### Results for crystals that contain tantalum: formation energy, Debye temperature and longitudinal speed of sound

The following table gives the formation energy, Debye temperature and longitudinal speed of sound of 10 crystals that contain tantalum. Every value in it was calculated with MACE-MPA-0 in MACE. These calculations do not tell me whether all of these crystals can be made, and some of them exist only on paper.

\begin{tabular}{lrrrr}
\hline
crystal & structure & formation energy (eV/atom) & elastic Debye temperature (K) & longitudinal speed of sound (km/s) \\
\hline
ZrTa8Nb & P-1 & 0.0473 & 164.5 & 3.7 \\
Mg7Ta & Fm-3m & 0.2045 & 320.1 & 4.9 \\
Ti3TaSi2Ge2 & Pmmm & -0.3981 & 356.2 & 5.5 \\
TaAg2SbO6 & R-3 & -1.6010 & 426.2 & 5.6 \\
TiTaSi & Pnma & -0.5852 & 430.8 & 5.9 \\
ZrTaAlC & P3m1 & -0.6106 & 439.1 & 5.8 \\
TaRh3 & Cu3Au type & -0.6099 & 448.0 & 6.0 \\
Sr3Ta2NbO9 & P-3m1 & -2.9904 & 452.9 & 6.2 \\
Hf2Ti2TaN5 & Imm2 & -1.6235 & 483.7 & 6.2 \\
TaNbGa2O8 & I-4m2 & -2.4129 & 495.7 & 6.9 \\
\hline
\end{tabular}

If I compare two crystals from the table, the one with the higher Debye temperature more often than not has the lower formation energy. I would point to TaRh3 and TaAg2SbO6 as a case that goes against this. Although TaRh3 has the higher Debye temperature (448.0 K, compared with 426.2 K), its formation energy (-0.6099 eV/atom) is higher than that of TaAg2SbO6 (-1.6010 eV/atom). The 3 crystals that contain oxygen have a mean formation energy of -2.3348 eV/atom, the others one of -0.5108 eV/atom. For TaRh3 and Sr3Ta2NbO9 the Debye temperature is nearly the same, 448.0 K and 452.9 K, whereas the formation energy is clearly different, -0.6099 eV/atom and -2.9904 eV/atom. Of the crystals in the table, Mg7Ta has the highest formation energy (0.2045 eV/atom) and Sr3Ta2NbO9 the lowest (-2.9904 eV/atom).